# Calculated minimum optical phonon frequency, mean nearest-neighbour distance, formation energy and maximum zone-centre phonon frequency without LO shift for crystals of space group Pmm2

Each row is one of 15 crystals of space group Pmm2. The columns give minimum optical phonon frequency, mean nearest-neighbour distance, formation energy and maximum zone-centre phonon frequency without LO shift. Every value was calculated with MACE-MPA-0, using MACE 0.3.16.

```
crystal     min. optical phonon at Γ (cm⁻¹)  mean nearest-neighbour distance (Å)  formation energy (eV/atom)  max. phonon at Γ, no LO shift (cm⁻¹)
CoAg2Sn                                  52                                2.806                        0.18                                175.90
Nb2WMo                                   84                                2.775                       -0.06                                259.56
AgIrW2                                   52                                2.753                        0.28                                180.56
Al3GaSbAs3                               64                                2.506                       -0.35                                330.33
ZrTi2VSi8                                98                                2.503                       -0.51                                422.19
GaTlAsP                                  48                                2.490                       -0.08                                283.95
Hf3TiS8                                  36                                2.439                       -1.40                                364.14
TaReMo2P4                                63                                2.431                       -0.60                                324.75
Ba2NbBiO6                              -190                                2.157                       -2.51                                705.40
CaZr2PbO6                                36                                2.125                       -2.94                                712.81
Sr2LaNbO6                               -86                                2.112                       -3.04                                711.23
Zr4SeO7                                -134                                2.111                       -3.11                                608.90
Ba2Ti2SO5                              -317                                2.108                       -2.83                                719.64
NaLiTa2O6                                66                                2.010                       -2.81                                876.44
LiAgGeO3                                 34                                1.875                       -1.44                                804.96
```

The mean nearest-neighbour distance and the formation energy tend to rise together. Crystals with a larger mean nearest-neighbour distance mostly have a higher formation energy. Not every pair fits. For CaZr2PbO6, the mean nearest-neighbour distance is 2.125 Å, larger than the 1.875 Å of LiAgGeO3. Its formation energy of -2.94 eV/atom is lower than the -1.44 eV/atom of LiAgGeO3. One more case is Sr2LaNbO6 against NaLiTa2O6. For mean nearest-neighbour distance, Sr2LaNbO6 has 2.112 Å and NaLiTa2O6 has 2.010 Å. For formation energy, Sr2LaNbO6 has -3.04 eV/atom and NaLiTa2O6 has -2.81 eV/atom. Sr2LaNbO6 thus combines the larger mean nearest-neighbour distance with the lower formation energy. Split the table by whether the crystals contain oxygen. The 7 that do average -2.67 eV/atom in formation energy. The rest average -0.32 eV/atom. AgIrW2 has the highest formation energy in the table: 0.28 eV/atom. Zr4SeO7 has the lowest: -3.11 eV/atom.

Negative entries in the table mark imaginary phonon frequencies. Such a frequency shows that the structure is not stable in this form.